# Calculated formation energy, mean nearest-neighbour distance and minimum direct gap of crystals of space group C2/m

In this section I turn to 8 crystals of space group C2/m. Their formation energy, mean nearest-neighbour distance and minimum direct gap, as listed below, come from calculations with PBEsol that I carried out in VASP 6.6.1.

| crystal | formation energy (eV/atom) | mean nearest-neighbour distance (Å) | minimum direct gap (eV) |
|---|---|---|---|
| Cs4NiPdAs4 | -0.48 | 2.81 | 0.6 |
| Sc3BiN4 | -1.29 | 2.22 | 1.3 |
| Cd2Sn3O8 | -1.55 | 2.09 | 1.1 |
| Na2ZnSnO4 | -1.71 | 2.17 | 1.7 |
| YInCu2O4 | -1.79 | 1.92 | 1.2 |
| Sr2ZnTeO6 | -2.12 | 2.07 | 1.7 |
| HfMoO5 | -2.66 | 1.88 | 1.9 |
| ZrSi3O8 | -2.85 | 1.81 | 3.0 |

The mean nearest-neighbour distance ranges from 1.81 Å for ZrSi3O8 to 2.81 Å for Cs4NiPdAs4. By and large, mean nearest-neighbour distance and formation energy move in the same direction in this table. Consider Na2ZnSnO4 and Cd2Sn3O8. The mean nearest-neighbour distance is 2.17 Å for Na2ZnSnO4 and 2.09 Å for Cd2Sn3O8, so Na2ZnSnO4 has the larger mean nearest-neighbour distance. Its formation energy, however, is lower: -1.71 eV/atom, as against -1.55 eV/atom.